Calculated band gap and formation energy of crystals of space group Cm

We consider 10 crystals of space group Cm. Their band gap and formation energy were calculated at the PBEsol level with SIESTA 5.4.2 and are listed in the table.

\begin{tabular}{lrr}
\hline
crystal & band gap (eV) & formation energy (eV/atom) \\
\hline
Al3Ga2InN6 & 2.174 & -1.0582 \\
Al3Ga3As2N4 & 1.757 & -0.7777 \\
Sc2Al3GaN6 & 1.451 & -1.5419 \\
Ga5InN6 & 1.266 & -0.6196 \\
SiGe & 0.494 & 0.0145 \\
Tl3Cu5O4 & 0.361 & -0.3749 \\
Li4La4SiGe5 & 0.000 & -0.7466 \\
Al3CuAg & 0.000 & -0.0643 \\
TaNbV2P4 & 0.000 & -0.9623 \\
Y3Sc4N7 & 0.000 & -2.2102 \\
\hline
\end{tabular}

A mean band gap of 1.662 eV is found for the 4 crystals that contain gallium, compared with 0.142 eV for the rest. For these crystals, knowing the formation energy says little about the band gap.

Measured band gaps are usually larger than those calculated with PBEsol.